**The band gap, longitudinal speed of sound and transverse speed of sound of crystals that contain oxygen**

For 10 crystals that contain oxygen, the band gap, longitudinal speed of sound and transverse speed of sound come from calculations with PBEsol in the unnamed plane-wave code. The table collects them.

| crystal | structure | band gap (eV) | longitudinal speed of sound (km/s) | transverse speed of sound (km/s) |
|---|---|---|---|---|
| Ba2SiO4 | Pnma | 4.888 | 4.70 | 2.46 |
| NaMgBO3 | C2/c | 3.695 | 7.01 | 3.38 |
| Sr3V2O8 | R-3m | 3.664 | 5.51 | 2.82 |
| Ge2CO6 | C2 | 3.664 | 5.51 | 3.08 |
| Al3InO6 | R3 | 3.655 | 8.48 | 4.76 |
| Rb2PbO2 | P2_12_12_1 | 2.395 | 2.55 | 1.49 |
| Cs12Br5Cl3O2 | R32 | 2.151 | 2.24 | 1.28 |
| Sr2SiGeO6 | Fm-3m | 1.353 | 8.07 | 4.88 |
| SrMnSeO6 | P312 | 0.645 | 6.36 | 3.44 |
| TaMoCO | P3m1 | 0.000 | 5.87 | 2.94 |

- The highest transverse speed of sound belongs to Sr2SiGeO6, at 4.88 km/s. The lowest belongs to Cs12Br5Cl3O2, at 1.28 km/s.
- In general, a higher transverse speed of sound goes with a higher longitudinal speed of sound.
- An exception to the trend: Ge2CO6 has a higher transverse speed of sound than TaMoCO (3.08 km/s against 2.94 km/s), but a lower longitudinal speed of sound (5.51 km/s against 5.87 km/s).